Using VASP at the PBEsol level, I obtained the maximum shift of a host atom, gap between filled and empty levels, outward shift of the neighbours and defect formation energy of 9 oxygen vacancies in crystals that contain oxygen, as listed below.

```
crystal    crystal structure                                               defect  max. shift of a host atom (Å)  gap between filled and empty levels (eV)  mean outward shift of neighbours (Å)  defect formation energy (eV)
Ca6SeSO4               P-3m1            O vacancy (site 2 of 2), cell of 35 atoms                          0.103                                       0.5                                 0.103                           6.4
NaTaGeO5                C2/c  O vacancy (next to 1 Ge and 1 Ta), cell of 31 atoms                          0.387                                       2.7                                -0.127                           3.7
HfSnO4                  Cmmm  O vacancy (next to 2 Hf and 1 Sn), cell of 23 atoms                          0.657                                       2.1                                -0.118                           4.8
W3MoO12                   P4            O vacancy (site 3 of 6), cell of 31 atoms                          0.532                                       0.0                                 0.532                           2.7
Si2GeSnO8                 Pm            O vacancy (site 7 of 8), cell of 47 atoms                          0.190                                       2.7                                -0.047                           3.3
SiGeO4                  Cmmm  O vacancy (next to 1 Ge and 2 Si), cell of 23 atoms                          0.701                                       3.1                                -0.173                           4.8
Zn4CdO5                  R3m            O vacancy (site 4 of 5), cell of 29 atoms                          0.303                                       0.6                                -0.173                           3.9
SiGeN2O                 P2_1                          O vacancy, cell of 29 atoms                          0.374                                       3.6                                -0.255                           4.4
CsAlMo2O8              P-3m1            O vacancy (4-fold site), cell of 35 atoms                          0.261                                       1.2                                 0.261                           4.8
```

The gap between filled and empty levels and the outward shift of the neighbours tend to move in opposite directions: where the gap between filled and empty levels is larger, the outward shift of the neighbours is mostly smaller. I note an exception in the O vacancy in Si2GeSnO8 and the O vacancy in Zn4CdO5: the O vacancy in Si2GeSnO8 has the larger gap between filled and empty levels (2.7 eV, against 0.6 eV for the O vacancy in Zn4CdO5), while its outward shift of the neighbours of -0.047 Å is larger than the -0.173 Å of the O vacancy in Zn4CdO5. I average the gap between filled and empty levels separately: 3.0 eV for the 4 crystals that contain germanium, and 0.9 eV for the rest. I treat the defects as neutral and take the pure elements as the source and sink of exchanged atoms.